### Computed volume per atom, band gap and density of crystals of space group Fddd

We calculated the volume per atom, band gap and density of 6 crystals of space group Fddd with PBEsol. The calculations were run in VASP, and the results are collected in the table below. The mean atomic mass is given from the formula of each crystal. No calculation of the structure enters it.

| crystal | volume per atom (Å³) | band gap (eV) | mean atomic mass (u) | density (g/cm³) |
|---|---|---|---|---|
| BiOF | 15.398 | 2.9 | 81.3 | 8.8 |
| Cs2LiVS4 | 29.720 | 1.6 | 56.5 | 3.2 |
| Rb2LiVS4 | 27.039 | 1.5 | 44.6 | 2.7 |
| K2LiVS4 | 24.941 | 1.5 | 33.0 | 2.2 |
| Al2Co | 13.521 | 0.0 | 37.6 | 4.6 |
| TiSi2 | 13.796 | 0.0 | 34.7 | 4.2 |

The band gap and the mean atomic mass tend to go together here. Where the band gap is larger, the mean atomic mass is mostly higher as well. Compare K2LiVS4 with Al2Co: the band gap of K2LiVS4 is larger (1.5 eV against 0.0 eV), while its mean atomic mass is lower (33.0 u against 37.6 u). This runs against the tendency. Calculated band gaps at the PBEsol level are usually below the measured ones.